### Computed values: Sommerfeld coefficient and quasiparticle mass enhancement of crystals of space group Pm

This table holds calculated Sommerfeld coefficient and quasiparticle mass enhancement for 9 crystals of space group Pm. The method was PBEsol+DMFT, run in w2dynamics. Relaxation of the structures was done first, with r2SCAN. The calculations assume a paramagnet at 600 K.

| crystal | Sommerfeld coefficient γ (mJ/(K²·mol of atoms)) | mass enhancement |
|---|---|---|
| NiPd2IrSi4 | 0.595 | 1.05 |
| NiPd2RuSi4 | 0.570 | 1.10 |
| Al8FeRuOs2 | 1.659 | 1.47 |
| Al7Co4NiPt2 | 3.541 | 1.61 |
| Ta2NbCN2 | 0.528 | 1.02 |
| MnW3B8 | 1.562 | 1.69 |
| Ni3Cu3Sn2 | 1.351 | 1.27 |
| Al2Ni2CuAg5 | 2.597 | 2.03 |
| PdPt3Si4 | 0.600 | 1.00 |

Where the quasiparticle mass enhancement is larger, the Sommerfeld coefficient is mostly larger too. NiPd2RuSi4 is an exception. Its quasiparticle mass enhancement is larger than that of PdPt3Si4, 1.10 against 1.00. Yet its Sommerfeld coefficient is smaller, 0.570 mJ/(K²·mol of atoms) against 0.600 mJ/(K²·mol of atoms). The Sommerfeld coefficient ranges from 0.528 mJ/(K²·mol of atoms) for Ta2NbCN2 to 3.541 mJ/(K²·mol of atoms) for Al7Co4NiPt2. Averaged over the 3 crystals that contain aluminium, the Sommerfeld coefficient is 2.599 mJ/(K²·mol of atoms). Averaged over the others, it is 0.868 mJ/(K²·mol of atoms).